We report the calculated formation energy and transverse speed of sound of 6 crystals of three elements. All values come from PW91 runs in GPAW.

| crystal | formation energy (eV/atom) | transverse speed of sound (km/s) |
|---|---|---|
| GaAl3As4 (P-43m) | -0.4819 | 3.2 |
| ScInN2 (P4/mmm) | -0.7583 | 4.2 |
| Na4HF3 (Pm-3m) | -2.1074 | 3.4 |
| Ga3AlAs4 (P-43m) | -0.3926 | 2.9 |
| GaAlAs2 (P-4m2) | -0.4380 | 3.1 |
| Na4H3F (Pm-3m) | -0.8424 | 3.5 |

With 4.2 km/s, ScInN2 shows the highest transverse speed of sound. Ga3AlAs4 shows the lowest, with 2.9 km/s. Crystals with a higher formation energy tend to have a lower transverse speed of sound. Compared with Na4HF3, ScInN2 has a higher formation energy, -0.7583 eV/atom against -2.1074 eV/atom, and nevertheless a higher transverse speed of sound, 4.2 km/s against 3.4 km/s. For the 3 crystals that contain gallium, the transverse speed of sound averages 3.1 km/s, compared with 3.7 km/s for the rest.